For 9 crystals that contain vanadium, the maximum atomic spin moments were calculated with LAK using VASP 6.6.1. The results are tabulated below. All structures were taken from prior relaxations with PBE+D3(BJ). Mean atomic masses were taken from the chemical formulas, not from the calculations.

```
crystal,max. spin moment of an atom (μB),mean atomic mass (u)
ZrHfTaVTe8 (P2/m),1.988,126.87
NbVSn2Te8 (P2/m),2.002,116.84
ZrHfV2Te8 (P2/m),1.641,116.03
V2Pt3Se9S (P3m1),1.584,95.33
ScVTe2Se2 (P-6m2),1.401,84.84
VMoTe2S2 (P3m1),0.981,77.70
VMoTeSeS2 (P3m1),1.028,69.60
V4Te2Se3S3 (Pm),1.039,66.01
VSbAs2Cl2 (P-6m2),0.803,65.57
```

The maximum atomic spin moment mostly rose with the mean atomic mass across the table. An exception appeared between VMoTe2S2 and V4Te2Se3S3. The mean atomic mass was 77.70 u for VMoTe2S2 and 66.01 u for V4Te2Se3S3, but the maximum atomic spin moment was 0.981 μB and 1.039 μB, so the maximum atomic spin moment of VMoTe2S2 was smaller.

NbVSn2Te8 had the largest maximum atomic spin moment, at 2.002 μB, and VSbAs2Cl2 the smallest, at 0.803 μB. For the 4 entries that contain sulfur, the mean maximum atomic spin moment came to 1.158 μB. For the others it came to 1.567 μB.